# Density of states near the Fermi level and work function computed for a set of films with (100) faces

We report the density of states near the Fermi level and work function of 18 films with (100) faces. All values were computed with PBEsol in SIESTA 5.4.2. We used structures relaxed previously with PBE.

| crystal | crystal structure | film | DOS within 0.2 eV of the Fermi level (states/eV per atom) | work function (eV) |
|---|---|---|---|---|
| ZrTiN(100) | Pmn2_1 | 4.8 Å | 1.02 | 2.89 |
| HfAl3(100) | I4/mmm | 10.0 Å | 0.41 | 4.05 |
| Ni4ReMo(100) | C2/m | 15.3 Å | 0.91 | 4.69 |
| ZrTiSi2(100) | Pmn2_1 | 5.6 Å | 0.54 | 3.71 |
| LiBe2GePb(100) | P4/nmm | 7.9 Å | 0.18 | 3.64 |
| NbMo5(100) | P2/m | 5.5 Å | 1.20 | 3.49 |
| Ta2WMo2(100) | C2/m | 6.5 Å | 1.21 | 3.70 |
| VReSi4(100) | C2/m | 3.9 Å | 1.36 | 4.48 |
| Ni3Pt2(100) | C2/m | 7.5 Å | 1.72 | 5.11 |
| WMoN2(100) | Imm2 | 8.6 Å | 0.59 | 4.27 |
| La2CuO4(100) | I4/mmm | 4.0 Å | 0.21 | 4.46 |
| HfTiN2(100) | P4/nmm | 7.8 Å | 0.53 | 3.12 |
| NiPtSi2(100) | Pmn2_1 | 5.3 Å | 0.47 | 4.59 |
| TaW(100) | Cmmm | 6.5 Å | 1.57 | 3.37 |
| VS(100) | Pnma | 11.7 Å | 0.86 | 4.87 |
| LaNiBN(100) | P4/nmm | 7.5 Å | 0.51 | 2.68 |
| Ni3Pt(100) | C2/m | 12.7 Å | 1.72 | 5.28 |
| Ti2SiC(100) | Pmn2_1 | 7.5 Å | 0.48 | 3.54 |

At 5.28 eV, Ni3Pt(100) shows the largest work function of the set. LaNiBN(100) shows the smallest, with 2.68 eV. The table gives no clear link between the density of states near the Fermi level and the work function. For the 3 crystals that contain platinum, the work function averages 4.99 eV. For the others, it averages 3.80 eV.